# Density, minimum direct gap and volume per atom of crystals that contain germanium

Below are density, minimum direct gap and volume per atom of 12 crystals that contain germanium. We calculated them with VASP at the MS1 level. The mean atomic mass is not a calculated result. It follows from the formula.

| crystal | structure | mean atomic mass (u) | density (g/cm³) | minimum direct gap (eV) | volume per atom (Å³) |
|---|---|---|---|---|---|
| Hf3GeO8 | Pmmm | 61.3 | 8.6 | 2.0 | 11.8 |
| Zr2HfGeS8 | C222 | 57.5 | 3.9 | 1.0 | 24.5 |
| Al2GeSe | I-42d | 51.4 | 3.6 | 1.8 | 23.9 |
| SiGe | P-6m2 | 50.4 | 3.9 | 0.7 | 21.4 |
| GeSn3O8 | Pmmm | 46.4 | 6.6 | 1.2 | 11.6 |
| GeO2 | Pa-3 | 34.9 | 6.7 | 1.5 | 8.7 |
| GeO2 | rutile | 34.9 | 6.2 | 2.2 | 9.4 |
| Si9Ge | I-4 | 32.5 | 2.6 | 1.8 | 20.4 |
| Sc2Ge2O7 | C2/m | 31.6 | 4.1 | 5.0 | 12.7 |
| Ti3GeO8 | Pmmm | 28.7 | 4.6 | 1.9 | 10.3 |
| BeGeN2 | I-42d | 27.4 | 5.0 | 3.8 | 9.2 |
| Si3GeO8 | Pmmm | 23.7 | 4.8 | 4.7 | 8.2 |

Where the density is higher, the volume per atom is usually smaller. An example against the trend: Hf3GeO8 has a density of 8.6 g/cm³, Si3GeO8 one of 4.8 g/cm³. The volume per atom of Hf3GeO8 is 11.8 Å³, which is larger than 8.2 Å³ for Si3GeO8. Si3GeO8 packs its atoms into less space than Hf3GeO8 does. It is still the less dense of the two. The atoms of Hf3GeO8 average 61.3 u, compared with 23.7 u for Si3GeO8. The heavier atoms are the whole reason Hf3GeO8 is denser. Among the entries, 7 contain oxygen. Their density averages 5.9 g/cm³, while the other crystals average 3.8 g/cm³. Of all entries, Hf3GeO8 has the highest density, 8.6 g/cm³. Si9Ge has the lowest one, 2.6 g/cm³.